# On the layer spacing, electron affinity, effective electron mass and energy above the bulk of sheets that contain sulfur

Calculations with r2SCAN+D3(BJ) in the unnamed plane-wave code provide the layer spacing, electron affinity, effective electron mass and energy above the bulk of the 7 sheets that contain sulfur gathered in the table below.

```
crystal      form  layer spacing (Å)  electron affinity (eV)  electron mass (mₑ)  energy above the bulk (J/m²)
GaS      4 layers               7.78                     3.9                 0.5                         0.274
MoS2     2 layers               6.19                     4.4                 0.4                         0.463
SnS2     3 layers               5.93                     5.2                 0.4                         0.300
Sn2SeS3  3 layers               6.03                     5.2                 0.4                         0.315
SiS2     3 layers               5.87                     5.0                 0.3                         0.348
InS      4 layers               8.13                     4.6                 0.2                         0.267
As2Te2S  2 layers               9.69                     4.0                 0.1                         0.360
```

Among these crystals the energy above the bulk is highest for MoS2, at 0.463 J/m², and lowest for InS, at 0.267 J/m². If one sets the effective electron mass against the energy above the bulk, no consistent pattern emerges for these crystals.